**Volume per atom and density of crystals that contain silicon**

Using UPET with PET-OMat-S, we computed the volume per atom and density of 7 crystals that contain silicon, and the table reports the results.

```
crystal,structure,volume per atom (Å³),density (g/cm³)
Hf2Ti3W3Si8,Pmm2,15.7,8.44
ZrNiSi2Ge2,C2,16.0,6.10
HfTi2Si2,I4/mmm,16.5,6.65
PrRu2Si2,I4/mmm,17.6,7.52
ZrTiSi,P-62m,17.7,5.24
Si4Ge,R-3m,21.0,2.93
CeAlSi,I4_1md,21.4,5.05
```

The largest volume per atom in the table belongs to CeAlSi (21.4 Å³), and the smallest to Hf2Ti3W3Si8 (15.7 Å³). Crystals with a higher density tend to have a smaller volume per atom, although the trend is not strict. Compared with ZrNiSi2Ge2, PrRu2Si2 has a higher density (7.52 g/cm³ versus 6.10 g/cm³) but a volume per atom that is larger (17.6 Å³ versus 16.0 Å³), contrary to the general tendency. The density of PrRu2Si2 exceeds that of ZrNiSi2Ge2 even though each atom in PrRu2Si2 occupies more room. This is explained by the mean atomic mass of 79.84 u for PrRu2Si2, compared with 58.56 u for ZrNiSi2Ge2, since the density is the mean atomic mass over the volume per atom. Averaged over the 3 crystals that contain titanium, the volume per atom is 16.6 Å³. For the remaining crystals, the average is 19.0 Å³.